Table of density, transverse speed of sound and longitudinal speed of sound for crystals that contain sodium

We calculated the density, transverse speed of sound and longitudinal speed of sound of 17 crystals that contain sodium. The method was LDA. The program was VASP 6.6.1. The results are collected in the table below.

```
crystal           structure  density (g/cm³)  transverse speed of sound (km/s)  longitudinal speed of sound (km/s)
NaLi3H4               Pm-3m             1.09                              5.80                                 8.8
NaCoO2                 R-3m             5.30                              4.38                                 7.6
NaTaO3     cubic perovskite             6.92                              4.15                                 7.4
NaTaO2             P6_3/mmc             9.33                              3.62                                 6.1
Na2TaNbO6                R3             5.99                              3.55                                 6.4
NaF               rock salt             3.05                              3.53                                 6.1
NaRhO2                 R-3m             6.36                              3.46                                 6.2
NaVSeS                P-6m2             4.60                              3.35                                 5.7
NaAlGe         half-Heusler             3.34                              3.32                                 5.5
Na2S           antifluorite             2.00                              3.18                                 5.5
Na2PdC2               P-3m1             3.44                              2.60                                 5.0
Na2Se          antifluorite             2.83                              2.43                                 4.2
Cs2NaScF6             Fm-3m             4.70                              2.38                                 4.3
Cs2NaFeF6             Fm-3m             4.99                              2.31                                 4.2
NaPF4                  R-3m             3.20                              2.14                                 5.5
NaTlF4                 R-3m             6.56                              2.09                                 4.1
Cs2NaBiF6             Fm-3m             5.71                              1.98                                 3.6
```

Which crystal has the highest transverse speed of sound? The answer is NaLi3H4, with 5.80 km/s. The lowest transverse speed of sound is found for Cs2NaBiF6, with 1.98 km/s. A pattern appears when we sort by longitudinal speed of sound. As the longitudinal speed of sound becomes higher, the transverse speed of sound mostly becomes higher. Some crystals may break the pattern. The trend has exceptions, and NaPF4 and Na2Se are one example. NaPF4 has a higher longitudinal speed of sound than Na2Se (5.5 km/s versus 4.2 km/s). Still, the transverse speed of sound of NaPF4 is lower (2.14 km/s versus 2.43 km/s). The table contains 6 crystals that contain fluorine. For these, the mean transverse speed of sound comes to 2.40 km/s. For all others it comes to 3.62 km/s.

Volumes from LDA tend to be a little too small. As a result, the densities come out a little too high.